# Crystals of three elements: density, formation energy, mean nearest-neighbour distance and minimum optical phonon frequency

For 8 crystals of three elements, density, formation energy, mean nearest-neighbour distance and minimum optical phonon frequency were computed with UPET at the PET-OMat-S+D3(BJ) level and are collected below.

| crystal | density (g/cm³) | formation energy (eV/atom) | mean nearest-neighbour distance (Å) | min. optical phonon at Γ (cm⁻¹) |
|---|---|---|---|---|
| InBN2 (P-4m2) | 6.37 | -0.1000 | 1.7814 | 242.8 |
| SiSeS (P3m1) | 3.89 | -0.5050 | 2.3686 | 175.8 |
| Ti3Si3N8 (R-3m) | 4.20 | -1.1591 | 1.9054 | 115.9 |
| Ga5InP6 (Cm) | 4.27 | -0.3520 | 2.3666 | 49.1 |
| MgAl2Se4 (R-3m) | 3.93 | -0.9364 | 2.3963 | 40.5 |
| Mg2BrCl3 (P3m1) | 2.83 | -2.0540 | 2.5374 | 31.8 |
| Mo4TeSe7 (Cm) | 7.22 | -0.6263 | 2.5412 | 25.0 |
| LaAlSe3 (I-4m2) | 4.59 | -1.2719 | 2.6332 | 14.4 |

A higher minimum optical phonon frequency mostly goes with a smaller mean nearest-neighbour distance, though not in every case. Compared with Ti3Si3N8, SiSeS has a higher minimum optical phonon frequency (175.8 cm⁻¹ versus 115.9 cm⁻¹) and yet a larger mean nearest-neighbour distance (2.3686 Å versus 1.9054 Å). Minimum optical phonon frequencies range from 14.4 cm⁻¹ for LaAlSe3 to 242.8 cm⁻¹ for InBN2.